### Effective electron mass, density, volume per atom and formation energy of crystals that contain titanium from calculation

This table holds calculated values, not measured ones: the effective electron mass, density, volume per atom and formation energy of 7 crystals that contain titanium, obtained with optB88-vdW in SIESTA 5.4.2.

| crystal | structure | electron mass (mₑ) | density (g/cm³) | volume per atom (Å³) | formation energy (eV/atom) |
|---|---|---|---|---|---|
| ZrTiSe3S3 | Pm | 0.50 | 4.4 | 22.026 | −1.179 |
| Ba2TiPbO6 | P4mm | 0.47 | 6.9 | 15.033 | −2.772 |
| Ba2TiSnO6 | P4mm | 0.47 | 6.3 | 14.056 | −3.039 |
| Ca3Ti2SnO9 | P4/mmm | 0.62 | 4.3 | 12.307 | −3.107 |
| Zr2TiSiO8 | C2/m | 1.03 | 4.8 | 11.175 | −3.316 |
| TiO2 | C2/m | 1.95 | 3.7 | 12.110 | −3.497 |
| Ba3HfTi2O9 | P-3m1 | 0.65 | 6.8 | 13.570 | −3.626 |

A higher formation energy usually goes with a smaller effective electron mass here. ZrTiSe3S3 and Ba2TiSnO6 go against this: with −1.179 eV/atom against −3.039 eV/atom, ZrTiSe3S3 has the higher formation energy, while its effective electron mass (0.50 mₑ) is larger than that of Ba2TiSnO6 (0.47 mₑ). The formation energy ranges from −3.626 eV/atom for Ba3HfTi2O9 to −1.179 eV/atom for ZrTiSe3S3.